Listed here are minimum direct gap, density and volume per atom for 7 crystals of space group Amm2. They were obtained from calculations with Quantum ESPRESSO at the PBE level.

```
crystal	minimum direct gap (eV)	density (g/cm³)	volume per atom (Å³)
NbVTl6O8	2.22	7.1	21.843
Ba2TiSnO6	2.35	6.3	14.113
Ca2TiSnO6	3.28	4.1	13.949
Ca2HfSnO6	3.06	5.6	13.941
Sr2TiSnO6	3.11	5.5	13.203
Zr3GeO8	2.60	5.8	11.387
Zr2HfTiO8	2.94	6.6	11.174
```

Ca2TiSnO6 has the largest minimum direct gap in this set (3.28 eV). The smallest value is that of NbVTl6O8 (2.22 eV). A higher density mostly goes with a smaller minimum direct gap in this set. The tendency does not hold for Zr2HfTiO8 compared with Ba2TiSnO6. With a higher density (6.6 g/cm³, against 6.3 g/cm³ for Ba2TiSnO6), Zr2HfTiO8 has a larger minimum direct gap, 2.94 eV against 2.35 eV. The mean minimum direct gap is 2.95 eV over the 4 crystals that contain tin and 2.59 eV over all other entries.